Computed ionisation energy and band gap for a set of films that contain oxygen

The table below collects the ionisation energy and band gap for 9 films that contain oxygen. Every value comes from an HSE06 calculation carried out in VASP. The crystal structures used here had already been relaxed with PBE before these calculations were run.

| crystal | crystal structure | film | ionisation energy (eV) | band gap (eV) |
|---|---|---|---|---|
| SiO2(100) | – | 8 Å, O at the surface | 9.399 | 7.4 |
| SiCO4(110) | C222_1 | 9.0 Å | 10.415 | 6.7 |
| ScAlO3(100) | C2/m | 12.5 Å | 7.585 | 6.1 |
| YTaO4(100) | I-4m2 | 4.0 Å | 8.105 | 5.9 |
| CaTa2O6(100) | P4_2/mnm | 9.8 Å | 8.653 | 4.4 |
| ZnBeO2(11-20) | P3m1 | 5.9 Å | 7.297 | 4.2 |
| GeO2(0001) | P3_121 | 7.7 Å | 9.553 | 4.2 |
| MgZnO2(11-20) | R3m | 8.2 Å | 6.685 | 3.4 |
| WO3(11-20) | P6/mmm | 12.4 Å | 7.277 | 1.1 |

In general, the ionisation energy follows the band gap: where the band gap is larger, the ionisation energy is usually higher too. An example that runs the other way is ScAlO3(100), whose band gap of 6.1 eV is larger than the 4.2 eV of GeO2(0001), while its ionisation energy, 7.585 eV, is lower than the 9.553 eV found for GeO2(0001). Of all entries, SiCO4(110) has the highest ionisation energy, at 10.415 eV, while MgZnO2(11-20) has the lowest ionisation energy, at 6.685 eV.